The following table gives the maximum atomic spin moments of 6 crystals of space group Pm-3m, as calculated in VASP 6.6.1 with r2SCAN. All calculations used structures that had been relaxed beforehand with PBE. The mean atomic mass is taken from the formula of each crystal and was not calculated.

| crystal | mean atomic mass (u) | max. spin moment of an atom (μB) |
|---|---|---|
| CeB6 | 29.28 | 0.8 |
| Fe4C | 47.08 | 3.1 |
| V8CoNi3 | 53.55 | 0.9 |
| CoNi3Cu8 | 61.95 | 1.9 |
| Mn3IrN | 74.21 | 3.3 |
| Gd3AlC | 102.15 | 6.8 |

In most cases, a higher mean atomic mass goes together with a larger maximum atomic spin moment. Compare V8CoNi3 and Fe4C: the mean atomic mass is higher for V8CoNi3 (53.55 u as opposed to 47.08 u), yet the maximum atomic spin moment of V8CoNi3 is smaller, at 0.9 μB against 3.1 μB. At the upper end of the maximum atomic spin moment values is Gd3AlC, with 6.8 μB. At the lower end is CeB6, with 0.8 μB.